Here are the maximum atomic spin moment, density of states near the Fermi level and outward shift of the neighbours I got for 7 point defects in crystals that contain nickel. All values were calculated in Quantum ESPRESSO with PBE.

| crystal | crystal structure | defect | max. spin moment of an atom (μB) | DOS within 0.4 eV of the Fermi level (states/eV per atom) | mean outward shift of neighbours (Å) |
|---|---|---|---|---|---|
| CoNiCu | P3m1 | Co vacancy, cell of 26 atoms | 1.80 | 1.1 | -0.022 |
| MnCoNiSn | F-43m | Ni-on-Mn antisite, cell of 32 atoms | 3.43 | 0.7 | 0.003 |
| MnNi3 | Cu3Au type | Mn vacancy, cell of 31 atoms | 3.26 | 1.1 | -0.043 |
| FeNi | R-3m | Fe vacancy, cell of 31 atoms | 2.65 | 1.1 | -0.036 |
| Fe6NiPt | P4/mmm | Fe vacancy (next to 8 Fe), cell of 31 atoms | 2.95 | 0.9 | -0.085 |
| Ni2Cu | CdI2 type | Ni-on-Cu antisite, cell of 27 atoms | 0.60 | 1.3 | -0.010 |
| Ni | R-3m | Ni vacancy, +1.6% biaxial strain in the (111) plane, cell of 26 atoms | 0.75 | 1.6 | -0.024 |

The Ni-on-Mn antisite in MnCoNiSn had the largest outward shift of the neighbours in the table (0.003 Å), and the Fe vacancy in Fe6NiPt had the smallest outward shift of the neighbours (-0.085 Å). There was no clear trend between the maximum atomic spin moment and the outward shift of the neighbours in this set.